The table below lists the maximum atomic orbital moment and maximum atomic spin moment of 11 manganese-doped crystals. All values were calculated with PBEsol+SOC in VASP. The crystal structures themselves come from an earlier relaxation with r2SCAN, a separate method.

| crystal | crystal structure | defect | max. orbital moment of an atom (μB) | max. spin moment of an atom (μB) |
|---|---|---|---|---|
| SrTiO3 | cubic perovskite | Mn-doped, cell of 40 atoms | 0.023 | 2.60 |
| Sc4C3 | I-43d | Mn-doped, cell of 28 atoms | 0.021 | 2.86 |
| Cu2ZnSnS4 | I-42m | Mn-doped, cell of 32 atoms | 0.010 | 3.58 |
| CdSe | wurtzite | Mn-doped, cell of 36 atoms | 0.013 | 4.24 |
| Cu2AgPS4 | I-42m | Mn-doped, cell of 32 atoms | 0.031 | 3.55 |
| GaN | zinc blende | Mn-doped, cell of 32 atoms | 0.078 | 3.48 |
| GaSb | zinc blende | Mn-doped, cell of 32 atoms | 0.041 | 3.85 |
| Au5Sn | R32 | Mn-doped, cell of 24 atoms | 0.010 | 4.01 |
| Ge3N4 | Fd-3m | Mn-doped, cell of 28 atoms | 0.010 | 2.78 |
| HfSiO4 | I4_1/amd | Mn-doped, cell of 36 atoms | 0.064 | 3.23 |
| BaSi2 | Pnma | Mn-doped, cell of 24 atoms | 0.012 | 3.63 |

If you compare the maximum atomic spin moment with the maximum atomic orbital moment, no clear pattern shows up in this table.